For 10 crystals of space group P3m1, the degree of spin polarisation near the Fermi level, density of states near the Fermi level and net spin moment per atom were calculated with PW91 using GPAW, and the results are given below. Structural relaxation had been done earlier with PBE, and those structures were used as input. The mean atomic mass required no calculation. It was determined from the formula of each crystal.

```
crystal	degree of spin polarisation (%)	DOS within 0.2 eV of the Fermi level (states/eV per atom)	mean atomic mass (u)	net moment per atom (μB)
CoNiPd	72.2	1.3	74.68	0.93
CoPdPt	66.0	1.1	120.14	0.87
CoCuPd	66.2	1.0	76.30	0.66
Fe2NiPt	63.8	1.0	91.37	1.60
NiAg2Pt	59.7	1.0	117.38	0.20
NiCu2Pt	53.2	1.0	95.22	0.13
CoPdGe	30.9	0.9	79.33	0.34
AlFeAsN	47.6	0.8	42.94	0.91
AlFePN	31.3	0.7	31.95	0.92
TiVCrN3	5.2	0.5	32.14	0.39
```

At 72.2 %, CoNiPd showed the highest degree of spin polarisation near the Fermi level of the table. TiVCrN3 showed the lowest degree of spin polarisation near the Fermi level, at 5.2 %. Crystals with a higher density of states near the Fermi level mostly had a higher degree of spin polarisation near the Fermi level as well. CoPdPt and CoCuPd did not follow this tendency. CoPdPt had the higher density of states near the Fermi level of the two (1.1 states/eV per atom against 1.0 states/eV per atom), but its degree of spin polarisation near the Fermi level of 66.0 % was lower than the 66.2 % of CoCuPd. Averaged over the 3 crystals that contain nitrogen, the degree of spin polarisation near the Fermi level was 28.0 %. For the remaining crystals the mean was 58.9 %. Some of these crystals exist only on paper, and calculations of this kind did not establish whether all of them can be made.